## The elastic constant C44, longitudinal speed of sound, maximum zone-centre phonon frequency without LO shift and transverse speed of sound of crystals that contain strontium, as calculated

For 14 crystals that contain strontium, I calculated the elastic constant C44, longitudinal speed of sound, maximum zone-centre phonon frequency without LO shift and transverse speed of sound with r2SCAN in the unnamed plane-wave code, and the results are in the table below.

| crystal | structure | C44 (GPa) | longitudinal speed of sound (km/s) | max. phonon at Γ, no LO shift (cm⁻¹) | transverse speed of sound (km/s) |
|---|---|---|---|---|---|
| SrHg | CsCl type | 19.77 | 2.736 | 88 | 1.5 |
| BaSrBiCl | P4/mmm | 10.54 | 3.203 | 119 | 1.9 |
| BaSrPCl | P4/mmm | 15.64 | 4.344 | 195 | 2.5 |
| SrTaNiAs2 | I-4m2 | 17.98 | 3.875 | 250 | 1.9 |
| SrNiWAs2 | I-4m2 | 16.66 | 3.784 | 267 | 1.8 |
| SrTiNiAs2 | I-4m2 | 22.72 | 4.439 | 316 | 2.3 |
| Ba2SrF6 | P-3m1 | 28.56 | 4.615 | 324 | 2.4 |
| SrCa2F6 | P-3m1 | 46.72 | 6.120 | 401 | 3.3 |
| SrMnTeO6 | P312 | 44.93 | 6.011 | 700 | 3.3 |
| SrSn2PbO6 | P4/mmm | 90.28 | 6.205 | 754 | 3.5 |
| SrCaSn2O6 | P4/mmm | 82.89 | 7.167 | 809 | 4.1 |
| Sr2HfPbO6 | Fm-3m | 67.69 | 5.886 | 818 | 3.3 |
| BaSr2MgGe2O8 | P-3m1 | 51.92 | 5.921 | 835 | 3.4 |
| Sr2HfGeO6 | Fm-3m | 112.68 | 6.943 | 850 | 4.0 |

- Looking at elastic constant C44, Sr2HfGeO6 comes out highest at 112.68 GPa and BaSrBiCl lowest at 10.54 GPa.
- Crystals with a higher maximum zone-centre phonon frequency without LO shift mostly have a higher elastic constant C44 as well, though not in every case.
- BaSr2MgGe2O8 doesn't follow this. Its maximum zone-centre phonon frequency without LO shift is higher than that of SrSn2PbO6 (835 cm⁻¹ against 754 cm⁻¹), yet its elastic constant C44, 51.92 GPa, is lower than the 90.28 GPa of SrSn2PbO6.
- Averaged over the 6 crystals that contain oxygen, the elastic constant C44 comes to 75.06 GPa. For the rest it is 22.32 GPa.
- With 835 cm⁻¹ for BaSr2MgGe2O8 and 850 cm⁻¹ for Sr2HfGeO6, the maximum zone-centre phonon frequency without LO shift is close, but the elastic constant C44 comes out at 51.92 GPa and 112.68 GPa respectively.